**Point defects in crystals that contain aluminium compared by maximum gap near the Fermi level and outward shift of the neighbours**

Here we compare maximum gap near the Fermi level and outward shift of the neighbours for 8 point defects in crystals that contain aluminium. The values come from calculations with PBE, run in VASP 6.6.1.

| crystal | crystal structure | defect | max. gap near the Fermi level (eV) | mean outward shift of neighbours (Å) |
|---|---|---|---|---|
| Y2Sc2AlN5 | Cm | N vacancy (next to 1 Al), cell of 29 atoms | 0.33 | 0.1 |
| Al4Sb2AsP | Pm | As-on-P antisite, cell of 32 atoms | 0.36 | 0.1 |
| AlP | zinc blende | P-on-Al antisite, cell of 54 atoms | 0.62 | 0.0 |
| Al3Ga2Sb5 | Cm | Al-on-Ga antisite (site 2 of 2), cell of 30 atoms | 0.68 | 0.0 |
| Al2Ga3InN6 | P3m1 | Al-on-Ga antisite (site 1 of 3), cell of 36 atoms | 1.03 | -0.1 |
| MgAl4CdO8 | F-43m | O vacancy (next to 3 Al and 1 Cd), cell of 27 atoms | 2.03 | -0.1 |
| Al2Ga4As3P3 | Cm | As vacancy (next to 2 Al and 2 Ga), cell of 35 atoms | 0.24 | -0.2 |
| GaAlSb2 | R3m | Ga vacancy, cell of 27 atoms | 0.27 | -0.3 |

Maximum gap near the Fermi level spans from 0.24 eV for the As vacancy in Al2Ga4As3P3 to 2.03 eV for the O vacancy in MgAl4CdO8. So the O vacancy in MgAl4CdO8 has the largest maximum gap near the Fermi level and the As vacancy in Al2Ga4As3P3 the smallest maximum gap near the Fermi level. Compare outward shift of the neighbours with maximum gap near the Fermi level. No clear pattern emerges in this table.